Computed Poisson's ratio, bulk modulus and Young's modulus across crystals that contain silicon

The table below lists Poisson's ratio, bulk modulus and Young's modulus for 13 crystals that contain silicon, all calculated at the PBE level with VASP 6.6.1.

```
crystal     structure  Poisson's ratio  bulk modulus (GPa)  Young's modulus (GPa)
Ni2HgSi        P4/mmm           0.3598               134.6                  113.3
ZnSiO3            R32           0.3323               209.6                  210.9
Rb2PtSi2        P-3m1           0.3262                21.0                   21.9
ScInSiGeO7         P1           0.3258               138.9                  145.2
SnSiO4           Pnc2           0.3234               104.7                  111.0
Si3P4            P6_3           0.2998                73.1                   87.8
Mg2SiGeO6          R3           0.2524               176.8                  262.7
ZrSi3O8          P2/m           0.2437               248.2                  381.7
Zn2SiGeP4         I-4           0.2336                79.0                  126.3
Si2N2O           Imm2           0.2103               123.4                  214.4
Si2SnC3          Imm2           0.1862               178.9                  336.9
Si2CO6             C2           0.1830                81.3                  154.6
ZrSiTe         P4/nmm           0.1538                38.0                   78.8
```

With some exceptions, the crystals whose bulk modulus is higher also show a higher Young's modulus. The trend does not hold for Ni2HgSi and Si2CO6. Although Ni2HgSi has the higher bulk modulus (134.6 GPa against 81.3 GPa), its Young's modulus is lower: 113.3 GPa against 154.6 GPa. Among these crystals, ZrSi3O8 has the highest Young's modulus (381.7 GPa) and Rb2PtSi2 the lowest (21.9 GPa).